Crystals of space group Fmm2 that contain phosphorus: densities

This table contains calculated densities for 6 crystals of space group Fmm2 that contain phosphorus. Method: rev-vdW-DF2. Program: Quantum ESPRESSO. Mean atomic mass: obtained from the formula, not computed.

```
crystal     density (g/cm³)  mean atomic mass (u)
NbTl3P2Cl2             5.86                 104.9
NbIn3P2Cl2             4.70                  71.3
NbAg3P2Cl2             5.50                  68.7
GaP                    3.50                  50.3
AlB2P3                 2.04                  23.6
BP                     2.11                  20.9
```

A higher mean atomic mass mostly goes with a higher density in this set. Against the trend, NbIn3P2Cl2, although its mean atomic mass (71.3 u) is higher than that of NbAg3P2Cl2 (68.7 u), has a density of 4.70 g/cm³, which is lower than the 5.50 g/cm³ of NbAg3P2Cl2.

That NbIn3P2Cl2 is less dense than NbAg3P2Cl2 despite heavier atoms is due to the volume per atom, which is 25.2 Å³ in NbIn3P2Cl2 and 20.7 Å³ in NbAg3P2Cl2. Among the 3 crystals that contain niobium, the density averages 5.35 g/cm³. The other crystals average 2.55 g/cm³. The density is highest for NbTl3P2Cl2 (5.86 g/cm³) and lowest for AlB2P3 (2.04 g/cm³).